# Calculated density, elastic constant C44 and elastic constant C11 of crystals of two elements

For this report, the density, elastic constant C44 and elastic constant C11 of 7 crystals of two elements were calculated with SevenNet-0 using SevenNet, and the results are collected in the following table.

| crystal | structure | density (g/cm³) | C44 (GPa) | C11 (GPa) |
|---|---|---|---|---|
| ZrGe | rock salt | 6.52 | 12.45 | 216.41 |
| ZrAs | rock salt | 6.70 | 23.47 | 259.69 |
| MoO3 | P4/nmm | 4.03 | 32.54 | 254.04 |
| Na2O | Pn-3m | 1.65 | 9.23 | 13.27 |
| CoPt | P4/mmm | 15.53 | 95.48 | 339.40 |
| TaPt4 | I4/m | 19.95 | 60.70 | 290.27 |
| NaBi2 | cubic Laves | 7.04 | 7.84 | 28.73 |

Of all the crystals in the table, CoPt has the highest elastic constant C11 at 339.40 GPa, while Na2O has the lowest elastic constant C11 at 13.27 GPa. In most cases, the crystals with a higher elastic constant C11 are also the ones whose elastic constant C44 is higher, so the two properties tend to rise together. An example that breaks the trend is ZrAs, whose elastic constant C11 of 259.69 GPa is higher than the 254.04 GPa of MoO3, but whose elastic constant C44 of 23.47 GPa is lower than the 32.54 GPa of MoO3.